### Crystals that contain gold: net spin moments per atom

Below you'll find net spin moments per atom of 19 crystals that contain gold, as calculated with LDA in FLEUR MaX-R8.1. For the structures themselves, a prior relaxation with PBEsol was used. Mean atomic masses are taken from the formulas rather than calculated.

| crystal | structure | mean atomic mass (u) | net moment per atom (μB) |
|---|---|---|---|
| MnAu | CsCl type | 126 | 1.959 |
| Fe6AuPt | P4/mmm | 91 | 1.924 |
| EuAu3 | Fm-3m | 186 | 1.671 |
| Mn3Zn2Au | P-3m1 | 82 | 1.615 |
| Zn2Cr3Au | P-3m1 | 81 | 1.565 |
| TbInAu2 | Heusler | 167 | 1.475 |
| Co3Au | Cu3Au type | 93 | 1.214 |
| Zn2Fe3Au | P-3m1 | 83 | 1.145 |
| CrAu3 | Cu3Au type | 161 | 1.108 |
| Fe6AuSn4 | R-3m | 92 | 1.097 |
| NdAuSn | P6_3mc | 153 | 1.075 |
| BaMnAu2 | P4/mmm | 147 | 1.037 |
| PrAl2Au2 | P4/nmm | 118 | 0.451 |
| InCoAu2 | P3m1 | 142 | 0.352 |
| CeAu2Si2 | I4/mmm | 118 | 0.121 |
| Mn2Au | Fmmm | 102 | 0.004 |
| VAuSeO | Pmm2 | 86 | 0.000 |
| CoAgAu2Sn4 | P2/m | 129 | 0.000 |
| TiZnAu6 | P4/mmm | 162 | 0.000 |

No clear trend links mean atomic mass to net spin moment per atom in this set.